Calculated mean nearest-neighbour distance, formation energy and Fermi velocity for crystals of space group R-3m

We calculated the mean nearest-neighbour distance, formation energy and Fermi velocity of 8 crystals of space group R-3m with rSCAN, using VASP. The results are summarized in the table.

```
crystal  mean nearest-neighbour distance (Å)  formation energy (eV/atom)  mean Fermi velocity (×10⁵ m/s)
NiCu                                  2.4779                        0.04                           4.071
NbCrC2                                2.1525                       -0.25                           4.610
TaCrC2                                2.1537                       -0.35                           5.015
AgW3                                  2.6554                        0.52                           5.032
HgPbTe2                               3.1311                       -0.24                           6.080
AgSbTe2                               3.0295                       -0.09                           6.131
IrMo                                  2.7463                       -0.12                           6.600
W3Mo                                  2.7314                        0.00                           8.266
```

The largest mean nearest-neighbour distance in the table belongs to HgPbTe2, at 3.1311 Å, and the smallest to NbCrC2, at 2.1525 Å. On the whole, the mean nearest-neighbour distance and the Fermi velocity rise together: a larger mean nearest-neighbour distance mostly goes with a higher Fermi velocity. Compare HgPbTe2 with W3Mo: the mean nearest-neighbour distance is 3.1311 Å for HgPbTe2 and 2.7314 Å for W3Mo, so HgPbTe2 has the larger mean nearest-neighbour distance. Its Fermi velocity, however, is lower, 6.080 ×10⁵ m/s against 8.266 ×10⁵ m/s.